The table below lists the minimum direct gap, ionisation energy and electron affinity of 8 films that contain carbon. All values were calculated with SCAN in VASP. The calculations rest on crystal structures obtained beforehand by relaxation with PBE.

| crystal | crystal structure | film | minimum direct gap (eV) | ionisation energy (eV) | electron affinity (eV) |
|---|---|---|---|---|---|
| SiC2(11-20) | P3m1 | 8.8 Å | 0.30 | 5.0 | 4.876 |
| SiGe2C3(010) | Cm | 6.4 Å | 0.73 | 4.9 | 4.508 |
| MgC2(001) | I4/mmm | 14.1 Å | 2.81 | 7.1 | 4.460 |
| SiC(11-20) | P-6m2 | 10.8 Å | 1.29 | 5.2 | 4.406 |
| Si5Ge2C(100) | I-4 | 5.3 Å | 0.90 | 5.1 | 4.343 |
| PbCO3(010) | Pnma | 7.9 Å | 3.91 | 7.2 | 3.246 |
| Cs2TeC2SN2(100) | – | 8 Å, Te at the surface | 4.09 | 5.4 | 1.272 |
| CsCSN(100) | – | 8 Å, S at the surface | 4.70 | 5.7 | 1.034 |

The largest minimum direct gap in the table belongs to CsCSN(100), with 4.70 eV. The smallest minimum direct gap is that of SiC2(11-20), with 0.30 eV. The electron affinity and the minimum direct gap vary largely in opposite directions: a larger electron affinity usually coincides with a smaller minimum direct gap. MgC2(001) and Si5Ge2C(100) do not follow the tendency. The electron affinity is 4.460 eV for MgC2(001) and 4.343 eV for Si5Ge2C(100), so larger for MgC2(001), while the minimum direct gap of MgC2(001) (2.81 eV) is larger than that of Si5Ge2C(100) (0.90 eV).